# Computed formation energy, longitudinal speed of sound, elastic constant C44 and density for crystals of space group P4/nmm

The following table gives formation energy, longitudinal speed of sound, elastic constant C44 and density for 14 crystals of space group P4/nmm. The values were obtained with MACE-MPA-0, as implemented in MACE.

```
crystal   formation energy (eV/atom)  longitudinal speed of sound (km/s)  C44 (GPa)  density (g/cm³)
HfTaC2                        -0.864                                6.87     208.75           13.520
FeRu                           0.126                                6.10     172.63           10.207
ZrNbCN                        -1.167                                8.13     124.30            7.383
NbWC                          -0.319                                6.31     112.81           12.032
TiVN                          -1.207                                8.09     105.87            5.673
ZrHfN2                        -1.782                                6.48     103.55           10.337
ThCo2As2                      -0.794                                4.80      73.63           10.123
HfNiGe                        -0.694                                4.70      72.03           10.859
CrMoN                         -0.312                                6.87      65.81            8.271
HfTaN                         -0.812                                4.42      55.52           14.217
LaYH2O2                       -2.356                                6.00      55.36            5.172
TaPO5                         -2.757                                6.13      51.59            5.654
BaIrGe                        -0.580                                2.55       6.04            7.494
CdCoAs                        -0.083                                3.65       0.70            8.037
```

As a tendency, the elastic constant C44 is higher for the crystals with a higher longitudinal speed of sound. The tendency fails for CrMoN and FeRu. Although CrMoN has the higher longitudinal speed of sound, 6.87 km/s against 6.10 km/s, its elastic constant C44 of 65.81 GPa is lower than the 172.63 GPa of FeRu. Of the crystals in the table, 3 contain carbon. Their mean longitudinal speed of sound is 7.10 km/s, while the others average 5.44 km/s.